### Computed shear modulus and elastic constant C11 of crystals that contain ruthenium

The following table presents the shear modulus and elastic constant C11 of 8 crystals that contain ruthenium, as calculated with PBE using the unnamed code.

| crystal | structure | shear modulus (GPa) | C11 (GPa) |
|---|---|---|---|
| RuS2 | Pa-3 | 122.24 | 403 |
| Ni3Ru | R-3m | 104.67 | 391 |
| TiAlRu2 | Heusler | 93.52 | 333 |
| Sr2ZrRuO6 | P4/mmm | 83.36 | 309 |
| RuSi | P2_13 | 100.71 | 293 |
| TaRuSb | half-Heusler | 70.38 | 269 |
| NbRuSb | half-Heusler | 66.01 | 259 |
| VRuSb | half-Heusler | 47.33 | 233 |

The values of the elastic constant C11 span the interval between 233 GPa, found for VRuSb, and 403 GPa, found for RuS2. A higher elastic constant C11 is, for the most part, accompanied by a higher shear modulus. A counterexample is provided by TiAlRu2 and RuSi. With an elastic constant C11 of 333 GPa, TiAlRu2 exceeds the 293 GPa of RuSi in this respect, yet its shear modulus is lower: 93.52 GPa, as opposed to 100.71 GPa for RuSi. Taken as a group, the 3 crystals that contain antimony reach a mean elastic constant C11 of 254 GPa. The mean for the rest of the table is 346 GPa.